Table: ionisation energy and electron affinity of films with (010) faces

Entries: 18 films with (010) faces. Columns: ionisation energy and electron affinity, as calculated with PBE in VASP. Geometries come from an earlier relaxation with PBEsol.

| crystal | crystal structure | film | ionisation energy (eV) | electron affinity (eV) |
|---|---|---|---|---|
| CaF2(010) | Pnma | 3.6 Å | 9.23 | 1.63 |
| SiGeO4(010) | Cmmm | 12.3 Å | 7.76 | 5.37 |
| SnSiO4(010) | Cmmm | 6.4 Å | 7.49 | 5.83 |
| GeSnO4(010) | Cmmm | 9.8 Å | 7.12 | 6.15 |
| AlHO2(010) | Pnma | 7.1 Å | 6.51 | 2.59 |
| Li2AlGaO4(010) | C2/m | 5.7 Å | 6.13 | 3.06 |
| GaAlN2(010) | Pmc2_1 | 5.4 Å | 5.79 | 3.47 |
| ZrHfS4(010) | P2_1/m | 7.5 Å | 5.57 | 4.40 |
| MgGeN2(010) | Pna2_1 | 16.6 Å | 5.46 | 3.18 |
| Al4GaAs5(010) | Imm2 | 10.1 Å | 5.20 | 4.43 |
| RbHfAgTe3(010) | P2_1/m | 4.2 Å | 5.18 | 3.72 |
| GaAlAs2(010) | Cm | 10.1 Å | 5.11 | 4.36 |
| PdS2(010) | Pbca | 8.4 Å | 4.94 | 4.80 |
| SiGe(010) | Cm | 7.9 Å, H-capped | 4.59 | 3.44 |
| AlIn2Sb2P(010) | Imm2 | 8.8 Å | 4.51 | 4.10 |
| Ge4SnTe5(010) | Cm | 4.2 Å | 4.34 | 3.96 |
| SnPb2TeSe2(010) | Imm2 | 9.3 Å | 4.18 | 3.74 |
| La3YO6(010) | Cm | 7.7 Å | 4.12 | 1.29 |

Across these entries the electron affinity and the ionisation energy vary without a clear pattern between them.